Table of minimum optical phonon frequency, elastic constant C11 and elastic constant C44 for crystals of space group P4mm

For 15 crystals of space group P4mm, the minimum optical phonon frequency, elastic constant C11 and elastic constant C44 were calculated at the PET-OMat-S level using UPET 0.3.1. The results are collected in the following table.

```
crystal      min. optical phonon at Γ (cm⁻¹)  C11 (GPa)  C44 (GPa)
CrTeO6                                −119.0        249       5.58
SrCaAl7Ge                               33.5         76      11.58
CsY2AsC                                 44.2         69       5.26
Fe2Co3Au3                               70.4        202      65.61
Ti2Al3RhRu4                             70.8        339      88.50
Hf2Ge2PI                                72.7        180      54.47
Ce2AlCo2As                              73.3        103       4.86
Ti5Al10Rh                               83.2        179      85.45
Mn3Co3Pt2                               90.3        206     100.90
Ni3Pt2Ru3                              108.8        375     151.25
TiCuAgW                                110.3        143      64.81
ScZrMnCo                               120.2        173      46.02
InCoCu2                                121.4        128      66.70
TiNiCuW                                144.4        174      80.46
NbAlCoNi                               153.4        268     113.55
```

Crystals with a higher elastic constant C44 tend to have a higher elastic constant C11 as well. Compare InCoCu2 and CrTeO6: the elastic constant C44 is 66.70 GPa for InCoCu2 and 5.58 GPa for CrTeO6, so InCoCu2 has the higher elastic constant C44. Its elastic constant C11, however, is lower: 128 GPa against 249 GPa.

A phonon frequency reported as negative in the table is an imaginary frequency. We conclude that the structure cannot be stable in the form considered. The calculations leave open whether each of these crystals can be made. Some exist only on paper.